## Density, mean nearest-neighbour distance and band gap for a set of crystals that contain strontium

Please find below the density, mean nearest-neighbour distance and band gap of 9 crystals that contain strontium, which I calculated with PBE+D3(BJ) in CP2K.

\begin{tabular}{lrrr}
\hline
crystal & density (g/cm³) & mean nearest-neighbour distance (Å) & band gap (eV) \\
\hline
SrAu2 (P6/mmm) & 10.70 & 2.944 & 0.000 \\
Sr3SnO (Pm-3m) & 4.90 & 2.775 & 0.000 \\
Sr2Al5Ga3 (P2) & 4.06 & 2.739 & 0.000 \\
SrSnS3 (Pnma) & 4.42 & 2.655 & 0.636 \\
SrZn2As2 (P-3m1) & 5.55 & 2.649 & 0.326 \\
SrSnNCl (R3m) & 4.69 & 2.624 & 1.559 \\
BaSrF4 (P4/mmm) & 4.48 & 2.594 & 6.460 \\
SrSeS (Cc) & 4.08 & 2.559 & 0.799 \\
SrCaF4 (P4/mmm) & 3.70 & 2.433 & 6.830 \\
\hline
\end{tabular}

The mean nearest-neighbour distance and the band gap tend to move in opposite directions: crystals with a larger mean nearest-neighbour distance mostly show a smaller band gap. For SrSnS3 and SrZn2As2 the tendency is reversed. The mean nearest-neighbour distance is 2.655 Å for SrSnS3 and 2.649 Å for SrZn2As2, while the band gap is 0.636 eV and 0.326 eV, so that the band gap of SrSnS3 is larger despite its larger mean nearest-neighbour distance.